Calculated minimum direct gap, ionisation energy and electron affinity of films that contain oxygen

Using r2SCAN+D3(BJ)-ATM as implemented in the unnamed code, we obtain the minimum direct gap, ionisation energy and electron affinity of 9 films that contain oxygen, shown in the table. A relaxation with r2SCAN provides the crystal structures used here.

| crystal | crystal structure | film | minimum direct gap (eV) | ionisation energy (eV) | electron affinity (eV) |
|---|---|---|---|---|---|
| LiNbO2(11-20) | P6_3/mmc | 7.2 Å | 0.5 | 3.0 | 2.482 |
| ScIn2Cu3O6(010) | C2/m | 9.8 Å | 0.9 | 4.4 | 3.491 |
| AlInCu2O4(10-10) | P-3m1 | 10.6 Å | 1.1 | 4.9 | 4.191 |
| MgZn4O5(110) | I4/mmm | 8.5 Å | 2.0 | 5.1 | 3.383 |
| LaYO3(10-10) | R32 | 3.5 Å | 3.9 | 5.1 | 1.448 |
| KNa2AsO4(100) | I-42m | 5.7 Å | 4.0 | 6.2 | 2.192 |
| LiNbO3(001) | C2/c | 4.9 Å | 3.5 | 6.6 | 3.134 |
| ZrHf3O8(100) | Cmmm | 10.3 Å | 3.2 | 7.2 | 4.149 |
| TiO2(11-20) | P6_222 | 9.5 Å | 3.4 | 7.6 | 4.162 |

The largest minimum direct gap belongs to KNa2AsO4(100), with 4.0 eV. At the other end, the minimum direct gap of LiNbO2(11-20) is smallest, with 0.5 eV. The ionisation energy and the minimum direct gap follow a common tendency, with a higher ionisation energy generally going with a larger minimum direct gap. Compared with LaYO3(10-10), ZrHf3O8(100) has a higher ionisation energy (7.2 eV against 5.1 eV) but a smaller minimum direct gap (3.2 eV against 3.9 eV), contrary to the trend.